The values in the table are computed ones: the density and volume per atom of 11 crystals of space group P-43m, from PET-OMAD-S runs in UPET 0.3.1. The mean atomic mass is included for reference and is simply worked out from the formula of each crystal.

```
crystal    mean atomic mass (u)  density (g/cm³)  volume per atom (Å³)
SiGe4Pb3                 117.53             6.81                28.651
LiAuSb                   108.56             8.34                21.627
VCu3Se4                   69.68             5.53                20.930
Be4Te3Se                  62.23             4.98                20.759
VCu3S4                    46.23             4.08                18.817
Si7C                      26.08             2.52                17.186
HfSn3C4                   72.83             7.55                16.008
Li4Zn4P3N                 33.02             3.95                13.886
Na7LiO4                   19.32             2.38                13.471
ScAl3N4                   22.74             3.32                11.376
Ni4N                      49.76             7.98                10.351
```

SiGe4Pb3 has the largest volume per atom in the table, at 28.651 Å³, and Ni4N has the smallest volume per atom, at 10.351 Å³. If you compare two crystals from the table, the one with the higher mean atomic mass usually also has the larger volume per atom. The tendency does not hold for Ni4N and Si7C. The mean atomic mass of Ni4N is higher, 49.76 u compared with 26.08 u, but its volume per atom, 10.351 Å³, is smaller than that of Si7C, 17.186 Å³.